Lattice parameter a, density and lattice parameter b of crystals of space group Immm that contain fluorine: calculated values

For 6 crystals of space group Immm that contain fluorine, the lattice parameter a, density and lattice parameter b were calculated with SevenNet at the SevenNet-0 level. The results are given in the table. The mean atomic mass is not a result of the calculations but follows directly from the chemical formula.

```
crystal,a (Å),mean atomic mass (u),density (g/cm³),b (Å)
AlFeF5,3.61,25,3.4,6.3086
CrGaF5,3.79,31,3.8,6.4577
Na3Ag2F5,3.40,38,4.4,4.8234
Ca2MgF6,3.82,24,3.2,5.3609
Ca2BeF6,4.32,23,3.0,5.2295
Ca2ZnF6,3.84,29,3.7,5.3742
```

The largest lattice parameter a in the table is found for Ca2BeF6 (4.32 Å), and the smallest for Na3Ag2F5 (3.40 Å). A tendency is observed for the density to be lower where the lattice parameter a is larger. CrGaF5 goes against this: its lattice parameter a is larger than that of AlFeF5 (3.79 Å against 3.61 Å), yet its density is higher (3.8 g/cm³ against 3.4 g/cm³). The 3 crystals that contain calcium have a mean lattice parameter a of 3.99 Å, while the mean for the others is 3.60 Å.